# Volume per atom and density in crystals that contain germanium from calculations

This table lists the volume per atom and density of 17 crystals that contain germanium. The values were calculated with LDA in VASP. The mean atomic mass follows from the formula alone. No calculation was needed for it. Calculations of this kind do not show whether all of these crystals can be made. Some of them exist only on paper.

```
crystal        structure  volume per atom (Å³)  density (g/cm³)  mean atomic mass (u)
Ta2GeC              P3m1                 16.33             11.4                 111.6
SiGePb                Cm                 26.72              6.4                 102.6
Li6Zn2Pt6GeSn       Fmm2                 13.94             11.4                  95.9
Pd2Ge              P-62m                 14.41             11.0                  95.2
Ge7Sn               P3m1                 23.97              5.4                  78.4
Co3PtSi2Ge2           Pm                 12.72              9.4                  71.7
SiGe9                R3m                 21.94              5.2                  68.2
Ca4GeBr4           P-43m                 32.92              3.1                  61.4
TiCo6Si2Ge4        P-6m2                 11.83              8.1                  57.6
Be2CdGe2          P4/nmm                 14.85              6.2                  55.1
Ni2SiGe             P2_1                 11.65              7.8                  54.5
ZrHf2Ge3O9        P4/mmm                 13.18              6.8                  54.0
Ga2Ge2O5           P-3m1                 11.33              5.9                  40.5
Si3Ge              P-4m2                 20.32              3.2                  39.2
ZnCuGe2O6             R3                  9.57              6.4                  37.0
HfSi2GeO8          I-4m2                  9.91              6.1                  36.3
MnGeO4              Cmmm                  9.07              5.8                  31.9
```

The columns for mean atomic mass and volume per atom show a trend. The volume per atom mostly increases as the mean atomic mass increases. The trend does not hold for Co3PtSi2Ge2 and Si3Ge. Co3PtSi2Ge2 has a mean atomic mass of 71.7 u, while Si3Ge has 39.2 u. However, Co3PtSi2Ge2 has a volume per atom of 12.72 Å³, which is smaller than the 20.32 Å³ of Si3Ge.

Another case is Ta2GeC compared with Ca4GeBr4. Here Ta2GeC has 111.6 u for the mean atomic mass and Ca4GeBr4 has 61.4 u. For the volume per atom, the value of Ta2GeC is 16.33 Å³ and that of Ca4GeBr4 is 32.92 Å³. This means that Ta2GeC has the higher mean atomic mass but a smaller volume per atom. A mean volume per atom of 10.61 Å³ is found for the 5 crystals that contain oxygen. The remaining crystals give a mean of 18.47 Å³.